The table below lists the effective hole mass and effective electron mass of 13 crystals of space group Cm that contain nitrogen, calculated with PBE in Quantum ESPRESSO.

```
crystal       hole mass (mₑ)  electron mass (mₑ)
AlGa2In3N6               0.2               0.084
B4PN3                    0.3               0.363
InBN2                    0.3               0.179
Al5AsP3N                 0.4               0.195
Y2ScInN4                 0.6               0.383
Al2InN3                  0.6               0.209
ScAl2GaIn2N6             0.6               0.211
Sc2In3BN6                0.7               0.276
Al3BN4                   0.8               0.429
TiSiN2O                  1.4               1.845
ZrSiN2O                  1.4               1.268
ScAlIn2N4                1.4               0.201
HfSiN2O                  1.5               1.073
```

The effective electron mass and the effective hole mass tend to rise together: where the effective electron mass is larger, the effective hole mass is usually larger too. Compare Y2ScInN4 and ScAlIn2N4: the effective electron mass is 0.383 mₑ for Y2ScInN4 and 0.201 mₑ for ScAlIn2N4, so Y2ScInN4 has the larger effective electron mass. Its effective hole mass, however, is smaller: 0.6 mₑ against 1.4 mₑ. The series TiSiN2O 1.845 mₑ, ZrSiN2O 1.268 mₑ, HfSiN2O 1.073 mₑ varies only one element down a group of the periodic table. The effective electron mass falls at every step. Reading down the effective electron mass column, the largest value is that of TiSiN2O, 1.845 mₑ, and the smallest value is that of AlGa2In3N6, 0.084 mₑ.